# Computed energy above the bulk and minimum direct gap of sheets that contain sulfur

Here we have 13 sheets that contain sulfur, and the table gives their energy above the bulk and minimum direct gap as we calculate them with r2SCAN+rVV10 in VASP.

```
crystal             form  energy above the bulk (J/m²)  minimum direct gap (eV)
SnS2            4 layers                         0.276                     2.09
ZrS2            2 layers                         0.305                     1.99
W2TeS3      single layer                         0.371                     1.75
GeS             4 layers                         0.489                     1.42
Hf2TiS6         2 layers                         0.322                     1.39
Sn2SeS          3 layers                         0.522                     1.37
ZrSnS4          2 layers                         0.287                     1.24
Bi2S3           2 layers                         0.279                     1.10
GeSb2Te2S2  single layer                         0.309                     1.03
BiSbTe2S        2 layers                         0.303                     0.79
Ge2Sb2S5        2 layers                         0.301                     0.62
GeSb2Te3S   single layer                         0.322                     0.58
Sb4Te2Se3S      2 layers                         0.358                     0.49
```

Sn2SeS has the highest energy above the bulk in the table, 0.522 J/m², and SnS2 has the lowest, 0.276 J/m². If we plot energy above the bulk against minimum direct gap for these crystals, we get no clear pattern. For Hf2TiS6 we find a minimum direct gap of 1.39 eV and an energy above the bulk of 0.322 J/m². For Sn2SeS the minimum direct gap is about the same, 1.37 eV, but the energy above the bulk is clearly different, 0.522 J/m².